For each of 9 sheets that contain indium, the table gives mean nearest-neighbour distance, layer spacing and interlayer binding energy. Values are results of PET-OMat-S+D3(BJ) calculations carried out with UPET.

<table>
<tr><th>crystal</th><th>form</th><th>mean nearest-neighbour distance (Å)</th><th>layer spacing (Å)</th><th>binding energy of the two layers (J/m²)</th></tr>
<tr><td>AlInO3</td><td>turned 180°, O over a deeper O</td><td>1.983</td><td>7.382</td><td>0.34</td></tr>
<tr><td>GaInS2</td><td>parallel, S over a hollow</td><td>2.447</td><td>7.868</td><td>0.28</td></tr>
<tr><td>GaInSeS</td><td>parallel, Se over S</td><td>2.510</td><td>8.675</td><td>0.19</td></tr>
<tr><td>InS</td><td>turned 180°, S over a hollow</td><td>2.537</td><td>7.998</td><td>0.28</td></tr>
<tr><td>In2SeS</td><td>turned 180°, Se over S</td><td>2.600</td><td>8.915</td><td>0.19</td></tr>
<tr><td>GaInTeS</td><td>turned 180°, S over Ga</td><td>2.604</td><td>8.159</td><td>0.30</td></tr>
<tr><td>InSe</td><td>turned 180°, Se over Se</td><td>2.664</td><td>9.066</td><td>0.19</td></tr>
<tr><td>InTe</td><td>turned 180°, Te over a hollow</td><td>2.823</td><td>8.582</td><td>0.31</td></tr>
<tr><td>InSbTeSe2</td><td>turned 180°, Te over Se</td><td>2.844</td><td>10.362</td><td>0.24</td></tr>
</table>

A larger mean nearest-neighbour distance mostly goes with a larger layer spacing in this set. The tendency does not hold for GaInTeS compared with GaInSeS. With a larger mean nearest-neighbour distance (2.604 Å, against 2.510 Å for GaInSeS), GaInTeS has a smaller layer spacing, 8.159 Å against 8.675 Å. The same inconsistency appears for InTe relative to In2SeS. InTe has the larger mean nearest-neighbour distance (2.823 Å vs. 2.600 Å), whereas its layer spacing is smaller (8.582 Å vs. 8.915 Å). At the upper end of the layer spacing range is InSbTeSe2 with 10.362 Å. At the lower end is AlInO3 with 7.382 Å. A similar mean nearest-neighbour distance does not imply a similar layer spacing: InTe and InSbTeSe2 have mean nearest-neighbour distances of 2.823 Å and 2.844 Å, but layer spacings of 8.582 Å and 10.362 Å.